# Calculated formation energy, mean nearest-neighbour distance and band gap of crystals of space group I4/mmm that contain lead

For each of 7 crystals of space group I4/mmm that contain lead, the formation energy, mean nearest-neighbour distance and band gap were calculated with PBE using the unnamed plane-wave code and are given in the table below.

| crystal | formation energy (eV/atom) | mean nearest-neighbour distance (Å) | band gap (eV) |
|---|---|---|---|
| CrTl2Pb2O6 | -1.02 | 2.24 | 0.000 |
| ZnPb3 | 0.12 | 3.42 | 0.000 |
| SrPb2F6 | -2.74 | 2.36 | 4.445 |
| Tl2CuPb2O6 | -0.71 | 2.12 | 0.000 |
| Ba4Zr2HfPbO12 | -2.89 | 2.28 | 2.310 |
| SrPb2Cl6 | -1.48 | 2.79 | 2.007 |
| Cs2Pb2IBr5 | -1.35 | 3.27 | 1.659 |

Crystals with a higher formation energy mostly have a smaller band gap. Compare SrPb2F6 and Ba4Zr2HfPbO12. The formation energy is -2.74 eV/atom for SrPb2F6 and -2.89 eV/atom for Ba4Zr2HfPbO12, and the band gap is 4.445 eV for SrPb2F6 and 2.310 eV for Ba4Zr2HfPbO12. The crystal with the higher formation energy thus has the larger band gap, against the tendency.